## Crystals of space group C2: computed band gap and mean nearest-neighbour distance

Calculations with PBEsol in VASP were carried out for 15 crystals of space group C2, and the resulting band gap and mean nearest-neighbour distance are collected in the table.

```
crystal,band gap (eV),mean nearest-neighbour distance (Å)
Sc4Te3Se3,0.7,2.719
Al2Ga3InSb4As2,0.0,2.708
Li2Pd7Pt7,0.0,2.703
Cd2CuAg3Ge2Te8,0.0,2.642
Al3Cu2Ag,0.0,2.634
W2MoSi3Ge3,0.0,2.600
MgCdHg4Se6,0.7,2.548
K2BiSbO4,1.6,2.201
LuYGe2O7,3.8,1.838
NaV2BiO7,2.3,1.814
HfSiO4,4.9,1.698
KCrP2O7,1.8,1.681
Si6GeSnO16,3.9,1.642
Ge2CO6,3.7,1.548
CsCuH2O2,2.3,1.433
```

The 8 crystals that contain oxygen have a mean band gap of 3.0 eV. For the remaining crystals it is 0.2 eV. Band gap and mean nearest-neighbour distance run roughly against each other: the crystals with a larger band gap mostly have a smaller mean nearest-neighbour distance. A counterexample is given by HfSiO4 and CsCuH2O2. Although HfSiO4 has the larger band gap (4.9 eV against 2.3 eV), a larger mean nearest-neighbour distance is obtained for it (1.698 Å against 1.433 Å).